A table of substitution energy, distance to the site's neighbours and change in volume per atom for point defects in crystals that contain nitrogen

Every value in the table below is a calculated one: SevenNet was used with SevenNet-l3i5 to obtain the substitution energy, distance to the site's neighbours and change in volume per atom of 14 point defects in crystals that contain nitrogen.

```
crystal,crystal structure,defect,substitution energy (eV),mean distance to neighbours (Å),change in volume (%)
Sc4In3N7,C2/m,"Se-doped, cell of 28 atoms",2.013,2.572,5.6
Zr6CN3,R3,"S-doped, cell of 30 atoms",0.574,2.523,2.8
Ga5InN6,Cm,"Sb-doped, cell of 36 atoms",6.467,2.519,6.6
InN,wurtzite,"Ge-doped, cell of 36 atoms",2.303,2.490,3.8
Hf2CN,R-3m,"O-doped, cell of 28 atoms",-1.353,2.358,0.4
TaNb2CN2,C2,"B-doped, +2.4% biaxial strain in the (100) plane, cell of 24 atoms",0.850,2.301,0.4
MgSiN2,R-3m,"Au-doped, cell of 28 atoms",5.929,2.297,3.8
Y2Sc2InN5,R3m,"Sn-doped, cell of 40 atoms",0.113,2.286,0.0
HfTi2N3,P-3m1,"Na-doped, cell of 24 atoms",2.600,2.285,-0.7
ZrHfN2,P-3m1,"Ti-doped, cell of 32 atoms",0.525,2.262,-0.8
Hf8CN4,R-3m,"W-doped, cell of 52 atoms",2.429,2.226,-0.9
HfTiN,Cmmm,"Fe-doped, cell of 24 atoms",2.362,2.098,-1.5
ScGa2N3,P6_3mc,"C-doped, cell of 48 atoms",2.758,2.037,0.2
GaAlN2,Cm,"Zn-doped, cell of 32 atoms",2.021,2.031,0.7
```

A larger distance to the site's neighbours and a larger change in volume per atom tend to go together in these crystals, even if not every crystal fits the pattern. Look at Na-doped HfTi2N3 and Zn-doped GaAlN2 to see that the rule is not strict: Na-doped HfTi2N3 has a larger distance to the site's neighbours (2.285 Å against 2.031 Å), but a smaller change in volume per atom (-0.7 % against 0.7 %). A similar distance to the site's neighbours does not guarantee a similar change in volume per atom. S-doped Zr6CN3 has 2.523 Å and Sb-doped Ga5InN6 has 2.519 Å, yet their change in volume per atom values are 2.8 % and 6.6 %. We treat every defect as neutral, and the defect energies assume that atoms are exchanged with the pure elements.